### Overview of maximum shift of a host atom, gap between filled and empty levels and defect formation energy in point defects in crystals that contain oxygen

Calculated with PBE in VASP 6.6.1, the maximum shift of a host atom, gap between filled and empty levels and defect formation energy of 17 point defects in crystals that contain oxygen are collected in the table below.

| crystal | crystal structure | defect | max. shift of a host atom (Å) | gap between filled and empty levels (eV) | defect formation energy (eV) |
|---|---|---|---|---|---|
| BaHf2PbO6 | Pmm2 | Ba interstitial, cell of 31 atoms | 3.216 | 0.277 | 2.4 |
| Ba2ScTaO6 | Pmm2 | H interstitial, cell of 31 atoms | 0.284 | 0.000 | 0.9 |
| Ti2SnPb3O9 | Cmm2 | Sn-on-Pb antisite (site 2 of 2), cell of 30 atoms | 0.191 | 1.766 | 0.1 |
| TaInO4 | P2/c | O vacancy (next to 1 Ta), cell of 23 atoms | 0.611 | 1.958 | 4.6 |
| HfSn3O8 | P2/m | Li interstitial, cell of 25 atoms | 0.233 | 0.000 | −1.0 |
| AlGaIn2O6 | R3 | O vacancy (site 1 of 2), cell of 39 atoms | 0.409 | 1.403 | 4.3 |
| Mg4ZnO5 | R-3m | Zn vacancy, cell of 39 atoms | 0.095 | 0.000 | 5.2 |
| TiSiO4 | Cmmm | Si vacancy, −2% biaxial strain in the (001) plane, cell of 23 atoms | 0.477 | 0.000 | 12.3 |
| GaInO3 | R3c | Ga vacancy, cell of 39 atoms | 0.282 | 0.000 | 8.4 |
| SiGeN2O | Cm | Si vacancy, cell of 29 atoms | 0.378 | 0.461 | 12.4 |
| Nb2O5 | C2/c | O vacancy (next to 2 Nb), cell of 27 atoms | 0.265 | 0.000 | 5.8 |
| AlIn3O6 | R3 | Cu interstitial, cell of 41 atoms | 0.321 | 0.000 | 3.5 |
| MgZn2O3 | P3m1 | Mg interstitial, +0.75% biaxial strain in the (0001) plane, cell of 25 atoms | 2.350 | 0.000 | 1.7 |
| ScAlCu2O4 | P2/m | Cu vacancy (site 2 of 2), cell of 31 atoms | 0.153 | 0.000 | 0.9 |
| MgZnO2 | P3m1 | Mg interstitial, cell of 33 atoms | 1.743 | 0.674 | 1.8 |
| MgAlInO4 | R3m | O vacancy (next to 1 Al and 3 Mg), cell of 27 atoms | 0.071 | 0.439 | 6.2 |
| Na2MgSiO4 | Pc | O vacancy (site 2 of 4), cell of 31 atoms | 0.139 | 2.755 | 5.9 |

No clear relation between gap between filled and empty levels and defect formation energy can be seen in this table.